### Fermi velocity and density of states near the Fermi level for a set of crystals that contain nickel

The Fermi velocity and density of states near the Fermi level listed here for 17 crystals that contain nickel are calculated values. We obtained them with SCAN in GPAW. The structures used here are not relaxed with the same method. They were relaxed earlier with PBEsol. The mean atomic mass is included for reference. It follows from the formula and involves no calculation of the crystal.

| crystal | structure | mean Fermi velocity (×10⁵ m/s) | mean atomic mass (u) | DOS within 0.2 eV of the Fermi level (states/eV per atom) |
|---|---|---|---|---|
| NiH | P4_2/mmc | 3.79 | 29.85 | 0.4 |
| Al3Ni | I4/mmm | 6.87 | 34.91 | 0.5 |
| NiSi2 | fluorite | 6.69 | 38.29 | 0.3 |
| NiSi | CsCl type | 7.28 | 43.39 | 0.2 |
| VNiSi | half-Heusler | 1.73 | 45.91 | 1.0 |
| TiNi | P2_1/m | 2.69 | 53.28 | 0.5 |
| Ni2SiGe | Pmm2 | 6.12 | 54.53 | 0.3 |
| VNi2 | Immm | 3.71 | 56.11 | 0.8 |
| Fe3Ni | Cu3Au type | 3.38 | 56.56 | 0.9 |
| Ni2SeS | P-6m2 | 3.85 | 57.10 | 0.6 |
| FeNi | CsCl type | 3.34 | 57.27 | 1.2 |
| ScGaNi2 | Heusler | 4.88 | 58.02 | 0.6 |
| NiAs | NiAs type | 5.90 | 66.81 | 0.5 |
| TiNiSb | half-Heusler | 2.81 | 76.11 | 0.9 |
| NiMo3 | Cu3Au type | 5.45 | 86.64 | 0.8 |
| InNi | R-3m | 6.23 | 86.76 | 0.5 |
| NiW3 | Cu3Au type | 5.52 | 152.55 | 0.7 |

NiSi has the highest Fermi velocity in the table, at 7.28 ×10⁵ m/s. The lowest Fermi velocity belongs to VNiSi, at 1.73 ×10⁵ m/s. Across the table, a higher Fermi velocity tends to go with a lower density of states near the Fermi level. NiMo3 and TiNi are an example where the tendency fails: the Fermi velocity of NiMo3 is higher (5.45 ×10⁵ m/s against 2.69 ×10⁵ m/s), and still its density of states near the Fermi level, 0.8 states/eV per atom, is higher than the 0.5 states/eV per atom found for TiNi. NiW3 and NiH also go against the tendency. The Fermi velocity of NiW3 is 5.52 ×10⁵ m/s and that of NiH is 3.79 ×10⁵ m/s, while their densities of states near the Fermi level are 0.7 states/eV per atom and 0.4 states/eV per atom, so the density of states near the Fermi level of NiW3 is higher.